This section reports the mean nearest-neighbour distance and ionisation energy of 7 films that contain oxygen. The values were calculated with VASP, using r2SCAN.

| crystal | crystal structure | film | mean nearest-neighbour distance (Å) | ionisation energy (eV) |
|---|---|---|---|---|
| CuRhO2(11-20) | R-3m | 7.7 Å | 1.87 | 4.7 |
| MgZnO2(11-20) | R3m | 4.9 Å | 1.89 | 5.6 |
| CdO(110) | zinc blende | 10.8 Å | 2.16 | 5.8 |
| SnSiO4(010) | Cmmm | 9.7 Å | 1.84 | 7.3 |
| SnO2(110) | rutile | 13.5 Å | 2.03 | 7.8 |
| HfSnO4(010) | Pnc2 | 4.9 Å | 1.96 | 8.0 |
| SiGeO4(010) | Pc | 7.1 Å | 1.62 | 8.3 |

The lowest ionisation energy was calculated for CuRhO2(11-20), 4.7 eV, whereas SiGeO4(010) reaches the highest ionisation energy in the set, 8.3 eV. When the mean nearest-neighbour distance is compared with the ionisation energy across the table, no systematic trend emerges. A mean ionisation energy of 7.7 eV is obtained for the 3 crystals that contain tin, compared with 6.1 eV for the others.